Below are the Poisson's ratio, Young's modulus and band gap of 12 crystals that contain bromine, each obtained from a PBEsol calculation in SIESTA.

| crystal | structure | Poisson's ratio | Young's modulus (GPa) | band gap (eV) |
|---|---|---|---|---|
| KPbBr3 | cubic perovskite | 0.345 | 21.29 | 1.462 |
| RbPbBr3 | cubic perovskite | 0.338 | 22.33 | 1.468 |
| CsBr | rock salt | 0.294 | 22.71 | 4.491 |
| K3AgBr4 | Pm-3m | 0.320 | 23.52 | 1.482 |
| KAg3Br4 | Pm-3m | 0.386 | 26.72 | 0.864 |
| NaBr | rock salt | 0.269 | 30.66 | 4.205 |
| TlBr | CsCl type | 0.309 | 33.78 | 1.623 |
| Na2BrCl | P4/mmm | 0.264 | 34.69 | 4.569 |
| Cu4I3Br | P-43m | 0.366 | 36.64 | 1.315 |
| Ca2PBr | R-3m | 0.243 | 58.31 | 1.528 |
| Sr2H2BrCl | P4mm | 0.256 | 60.00 | 3.932 |
| Li4BrN | R-3m | 0.214 | 71.25 | 1.778 |

The largest band gap belongs to Na2BrCl, at 4.569 eV. The smallest band gap belongs to KAg3Br4, at 0.864 eV. A higher Poisson's ratio mostly goes with a smaller band gap in this table.

CsBr runs against this: its Poisson's ratio is higher than that of Ca2PBr (0.294 against 0.243), yet its band gap is larger (4.491 eV against 1.528 eV). The mean band gap is 1.269 eV among the 3 crystals that contain potassium and 2.768 eV among the others.